Results for crystals of three elements: elastic constant C13, volume per atom and maximum zone-centre phonon frequency without LO shift

The table lists elastic constant C13, volume per atom and maximum zone-centre phonon frequency without LO shift for 17 crystals of three elements, calculated with MACE-MPA-0 in MACE.

\begin{tabular}{lrrr}
\hline
crystal & C13 (GPa) & volume per atom (Å³) & max. phonon at Γ, no LO shift (cm⁻¹) \\
\hline
TiSi5N8 (I-4) & 185.00 & 10.30 & 826.61 \\
VAlO3 (R32) & 139.75 & 9.64 & 705.43 \\
BeCuO2 (I-42d) & 126.62 & 8.99 & 647.11 \\
Y4AlN5 (R-3m) & 81.32 & 13.50 & 579.23 \\
TiMnN (I-4m2) & 43.64 & 11.39 & 538.49 \\
Ti2AsC (R-3m) & 116.68 & 13.29 & 516.55 \\
LaYO3 (P3m1) & 80.82 & 15.28 & 456.96 \\
TiWN (P3m1) & 136.50 & 12.00 & 370.18 \\
HfGeN2 (P4/mmm) & 96.47 & 11.89 & 295.82 \\
FeNi6Pt (P4/mmm) & 171.22 & 11.72 & 249.12 \\
ZrZn2Ga (P4/mmm) & 73.35 & 16.84 & 208.62 \\
Pb3Te2S (I4/mmm) & 14.13 & 32.79 & 186.59 \\
TaCo2W2 (I4/mmm) & 186.11 & 14.24 & 173.45 \\
HgSnS2 (R-3m) & 55.81 & 22.99 & 166.32 \\
FePtSe2 (P-3m1) & 26.71 & 17.46 & 161.13 \\
Mn2NiHg3 (P4/mmm) & 88.88 & 17.43 & 151.94 \\
InAgAu3 (P3m1) & 59.99 & 21.30 & 138.30 \\
\hline
\end{tabular}

Elastic constant C13 ranges from 14.13 GPa for Pb3Te2S to 186.11 GPa for TaCo2W2. A higher elastic constant C13 is mostly accompanied by a smaller volume per atom. Compare TaCo2W2 (elastic constant C13 186.11 GPa, volume per atom 14.24 Å³) with TiMnN (elastic constant C13 43.64 GPa, volume per atom 11.39 Å³). Here the crystal with the higher elastic constant C13 has the larger volume per atom. The comparison of FeNi6Pt with BeCuO2 gives a further deviation. Although the elastic constant C13 of FeNi6Pt is higher (171.22 GPa against 126.62 GPa), the volume per atom of FeNi6Pt is larger (11.72 Å³ against 8.99 Å³).